For 8 crystals of three elements, the table gives the volume per atom, net spin moment per atom and density as revPBE calculations in VASP yield them. The formula alone determines the mean atomic mass, so this column is not a calculated result.

```
crystal,mean atomic mass (u),volume per atom (Å³),net moment per atom (μB),density (g/cm³)
GaFe2Au (P4/mmm),94.6,14.42,1.3,10.893
Mg3VO4 (Pm-3m),23.5,9.94,0.0,3.922
TiCo2Mo (Heusler),65.4,13.68,0.9,7.939
NiMoSi (half-Heusler),60.9,14.83,0.5,6.819
VBe3O4 (Pm-3m),17.7,7.66,0.0,3.847
CoMoSi (half-Heusler),61.0,14.36,0.3,7.052
VFeC (P3m1),39.6,10.37,0.5,6.344
PdMoSi (half-Heusler),76.8,17.51,0.6,7.284
```

The 3 crystals that contain vanadium have a mean net spin moment per atom of 0.2 μB, the others one of 0.7 μB. As a rule, the crystals with the larger net spin moment per atom also show the higher density. Compare VFeC with CoMoSi: the net spin moment per atom of VFeC, 0.5 μB, exceeds that of CoMoSi, 0.3 μB, yet the density of VFeC, 6.344 g/cm³, is lower than the 7.052 g/cm³ of CoMoSi.